Calculations with r2SCAN in VASP have now been completed for 14 films with (110) faces, and the table presents the resulting mean nearest-neighbour distance and work function.

```
crystal       crystal structure                     film  mean nearest-neighbour distance (Å)  work function (eV)
RhO2(110)                rutile                    6.3 Å                                 1.94               6.636
WB(110)                I4_1/amd                    4.4 Å                                 2.03               4.629
ZnO(110)              rock salt                    4.5 Å                                 2.09               4.913
NiPdSi2(110)               Pmm2                    6.8 Å                                 2.35               4.822
ZnNi(110)                P4/mmm                    3.8 Å                                 2.43               4.459
Al2NiRh(110)             P4/mmm                    8.3 Å                                 2.47               4.829
TiFe(110)             CsCl type                   16.5 Å                                 2.50               4.500
Al2Pt(110)         antifluorite                   10.4 Å                                 2.51               4.582
Ni3Sn4(110)                C2/m                    7.6 Å                                 2.53               4.611
TaW(110)                   Cmme                    9.2 Å                                 2.66               4.014
HfAl(110)                  Cmcm                   12.3 Å                                 2.73               3.205
TaTe4(110)               P4/mcc                   13.8 Å                                 2.85               3.969
Li(110)                       –  10 Å, Li at the surface                                 2.93               3.326
PbSe(110)             rock salt                    6.6 Å                                 3.01               4.410
```

Where the mean nearest-neighbour distance is larger, the work function is usually smaller. Ni3Sn4(110) and ZnNi(110) form an exception: the larger mean nearest-neighbour distance belongs to Ni3Sn4(110) (2.53 Å, compared with 2.43 Å), whereas its work function (4.611 eV) is larger than that of ZnNi(110) (4.459 eV).